All values of maximum shift of a host atom and outward shift of the neighbours in the table refer to 13 point defects in crystals that contain boron and were computed with UPET at the PET-OMat-S level.

| crystal | crystal structure | defect | max. shift of a host atom (Å) | mean outward shift of neighbours (Å) |
|---|---|---|---|---|
| ZrB2 | P6/mmm | Zr vacancy, cell of 23 atoms | 0.01 | -0.012 |
| YB2C2 | P4/mbm | Y vacancy, cell of 29 atoms | 0.08 | 0.016 |
| SnPbB2O6 | R-3 | Pb-on-Sn antisite, cell of 40 atoms | 0.11 | 0.100 |
| Fe3CoB2 | Fmm2 | Fe vacancy (next to 4 B, 4 Co and 7 Fe), cell of 35 atoms | 0.16 | -0.038 |
| BN | wurtzite | B vacancy, cell of 35 atoms | 0.16 | 0.154 |
| AlInBN3 | Cm | Al-on-In antisite (site 2 of 2), cell of 36 atoms | 0.24 | -0.197 |
| BAs | zinc blende | B-on-As antisite, cell of 32 atoms | 0.26 | -0.261 |
| AlB4Sb5 | Imm2 | Al-on-B antisite (site 2 of 2), cell of 30 atoms | 0.27 | 0.247 |
| AlGa3B2P6 | Cm | Ga-on-B antisite, cell of 36 atoms | 0.29 | 0.276 |
| AlInB2P4 | R3m | Al vacancy, cell of 31 atoms | 0.35 | -0.266 |
| InBP2 | P3m1 | B-on-P antisite (3-fold site), cell of 36 atoms | 0.37 | -0.228 |
| Al5B2P7 | Imm2 | Al vacancy (site 1 of 3), cell of 27 atoms | 0.55 | -0.292 |
| FeBO3 | R-3c | O vacancy, cell of 39 atoms | 1.08 | 0.827 |

The data do not reveal a clear dependence of the maximum shift of a host atom on the outward shift of the neighbours. Of all entries, the O vacancy in FeBO3 shows the largest maximum shift of a host atom, 1.08 Å, and the Zr vacancy in ZrB2 the smallest, 0.01 Å.